# Electron affinity, ionisation energy and minimum direct gap of single layers

Below are 9 single layers. We calculated their electron affinity, ionisation energy and minimum direct gap with r2SCAN, using the unnamed code. The crystal structures were relaxed beforehand with another method, r2SCAN+D3(BJ).

| crystal | electron affinity (eV) | ionisation energy (eV) | minimum direct gap (eV) |
|---|---|---|---|
| InTe | 3.709 | 5.66 | 2.03 |
| WS2 | 3.961 | 5.93 | 1.97 |
| ScSiSe3 | 4.864 | 6.49 | 1.65 |
| ZrHf2Te2S4 | 5.026 | 5.85 | 1.44 |
| ZrHfTeS3 | 5.063 | 5.23 | 0.32 |
| Sn3TeSe8 | 5.170 | 5.75 | 1.22 |
| Zr3Hf2S10 | 5.217 | 6.75 | 1.56 |
| HfTiSe4 | 5.386 | 5.57 | 0.19 |
| Nb2Sn3S10 | 5.681 | 5.84 | 0.37 |

Crystals with a larger minimum direct gap tend to have a smaller electron affinity. The trend is not strict. For Zr3Hf2S10 the minimum direct gap is 1.56 eV, for ZrHfTeS3 it is 0.32 eV. So Zr3Hf2S10 has the larger minimum direct gap. But the electron affinity of Zr3Hf2S10 (5.217 eV) is larger than that of ZrHfTeS3 (5.063 eV).